### Calculated band gap, effective electron mass and effective hole mass for crystals of space group C2/m

For 10 crystals of space group C2/m, the band gap, effective electron mass and effective hole mass were calculated with r2SCAN using VASP, and the results are collected in the table below. The column for mean atomic mass follows from each formula alone and is independent of the calculations.

| crystal | band gap (eV) | electron mass (mₑ) | hole mass (mₑ) | mean atomic mass (u) |
|---|---|---|---|---|
| Al4GeO8 | 4.8 | 0.431 | 4.45 | 24 |
| Tl2CO3 | 2.8 | 0.499 | 2.36 | 78 |
| YCO | 3.4 | 0.796 | 2.13 | 39 |
| Y2Cu3BiO6 | 2.6 | 2.073 | 1.74 | 56 |
| Ag2CO3 | 0.7 | 0.509 | 1.50 | 46 |
| TiPt2SnS8 | 0.6 | 0.404 | 0.82 | 68 |
| YInN2 | 1.7 | 0.191 | 0.63 | 58 |
| Sc2AlGa2N5 | 1.7 | 0.508 | 0.59 | 33 |
| RbAuI3 | 0.8 | 0.331 | 0.45 | 133 |
| YAlGa6N8 | 0.6 | 0.217 | 0.44 | 40 |

- Splitting the table, the 5 entries that contain oxygen average 2.9 eV in band gap, compared with 1.1 eV for the others.
- Crystals with a larger band gap tend, on the whole, to have a larger effective hole mass as well.
- One departure from the trend involves Sc2AlGa2N5 and Ag2CO3. The band gap is 1.7 eV for Sc2AlGa2N5 and 0.7 eV for Ag2CO3, whereas the effective hole mass is 0.59 mₑ and 1.50 mₑ respectively, so the effective hole mass of Sc2AlGa2N5 is smaller despite its larger band gap.
- Likewise, RbAuI3 has a larger band gap than TiPt2SnS8 (0.8 eV and 0.6 eV respectively), whereas its effective hole mass, at 0.45 mₑ, is smaller than that of TiPt2SnS8, at 0.82 mₑ.

These results do not establish that all the crystals listed can be made, and some of them exist only on paper.